## Minimum optical phonon frequency, mean nearest-neighbour distance, maximum zone-centre phonon frequency without LO shift and formation energy of crystals that contain barium: calculated values

Using the unnamed code and PBEsol, we determined the minimum optical phonon frequency, mean nearest-neighbour distance, maximum zone-centre phonon frequency without LO shift and formation energy of 17 crystals that contain barium. The table summarizes these results.

\begin{tabular}{lrrrrr}
\hline
crystal & structure & min. optical phonon at Γ (cm⁻¹) & mean nearest-neighbour distance (Å) & max. phonon at Γ, no LO shift (cm⁻¹) & formation energy (eV/atom) \\
\hline
BaCa3Nb2Al2O12 & I4mm & -178.4 & 2.0528 & 959 & -3.0009 \\
Ba2AlOsS6 & Fm-3m & -109.2 & 2.5470 & 446 & -1.0430 \\
Ba2Al3InO8 & P3 & -79.1 & 1.9242 & 949 & -2.7410 \\
Ba3Ta2O8 & R-3m & -61.3 & 2.0244 & 868 & -3.0185 \\
Ba2SnPbO6 & I4/m & -29.9 & 2.2139 & 663 & -2.0352 \\
BaPd2As2 & I4/mmm & -25.6 & 2.7238 & 182 & -0.7840 \\
BaMn2In2 & I4/mmm & 11.4 & 2.9036 & 166 & 0.1979 \\
BaPdS3 & P6\_3/mmc & 12.4 & 2.5617 & 339 & -1.0004 \\
Ba2ScBiO6 & R-3 & 15.4 & 2.2301 & 698 & -2.5228 \\
BaSrSbCl & P4/mmm & 18.2 & 3.2653 & 133 & -1.6023 \\
BaZnSO & Cmcm & 70.1 & 2.2685 & 600 & -1.8697 \\
BaSrTi2O6 & R3m & 82.2 & 2.0574 & 796 & -3.2350 \\
BaBiAsO6 & P312 & 89.6 & 1.9824 & 634 & -1.6176 \\
Ba3ZrSn2O9 & P-3m1 & 93.8 & 2.2341 & 770 & -2.6845 \\
BaCuGe3 & I4mm & 100.2 & 2.6733 & 206 & -0.4194 \\
BaPdSiGe2 & I4mm & 110.5 & 2.6676 & 283 & -0.6196 \\
KBaTa2O6 & Fm-3m & 126.1 & 2.1812 & 817 & -2.9004 \\
\hline
\end{tabular}

A higher formation energy was, as a rule, accompanied by a lower maximum zone-centre phonon frequency without LO shift. Against this tendency, the formation energy of BaPdSiGe2 (−0.6196 eV/atom) exceeded that of BaSrSbCl (−1.6023 eV/atom), while the maximum zone-centre phonon frequency without LO shift of BaPdSiGe2, at 283 cm⁻¹, was higher than that of BaSrSbCl, at 133 cm⁻¹. Averaged over the 10 crystals that contain oxygen, the formation energy was −2.5626 eV/atom. The remaining crystals averaged −0.7530 eV/atom. The table reported imaginary phonon frequencies as negative numbers. Any such entry meant that the structure was not stable in the given form.